Density and Fermi velocity: results for crystals that contain tungsten

Below are 15 crystals that contain tungsten with their density and Fermi velocity. We computed them with PBEsol, using the unnamed plane-wave code.

| crystal | density (g/cm³) | mean Fermi velocity (×10⁵ m/s) |
|---|---|---|
| WS3 (ReO3 type) | 4.662 | 5.50 |
| Ti3W (P4/mmm) | 8.396 | 3.03 |
| TiWSi (P3m1) | 9.211 | 2.19 |
| PdWSi (half-Heusler) | 10.633 | 2.34 |
| TiWGe (R3m) | 10.743 | 2.98 |
| TiWC (R3m) | 10.868 | 2.68 |
| NbWCN (P3m1) | 11.948 | 3.92 |
| TiW (P2_1/m) | 12.225 | 3.36 |
| W2SiGe (Cmmm) | 13.134 | 6.61 |
| TiTaW2 (P2/m) | 15.385 | 3.88 |
| VW2 (I4/mmm) | 15.772 | 7.15 |
| WN (rock salt) | 16.408 | 8.39 |
| AgW2 (I4/mmm) | 16.559 | 5.80 |
| RuW3 (Cu3Au type) | 17.785 | 5.93 |
| TaW2 (I4/mmm) | 18.715 | 8.33 |

Of all crystals here, WN has the highest Fermi velocity (8.39 ×10⁵ m/s) and TiWSi the lowest Fermi velocity (2.19 ×10⁵ m/s). Crystals with a higher density mostly have a higher Fermi velocity as well. TiWC and WS3 break the trend. With 10.868 g/cm³, the density of TiWC is higher than the 4.662 g/cm³ of WS3. The Fermi velocity of TiWC is lower, though: 2.68 ×10⁵ m/s against 5.50 ×10⁵ m/s. Compare WN and AgW2. Their density is almost the same, 16.408 g/cm³ and 16.559 g/cm³, but the Fermi velocity differs: 8.39 ×10⁵ m/s against 5.80 ×10⁵ m/s.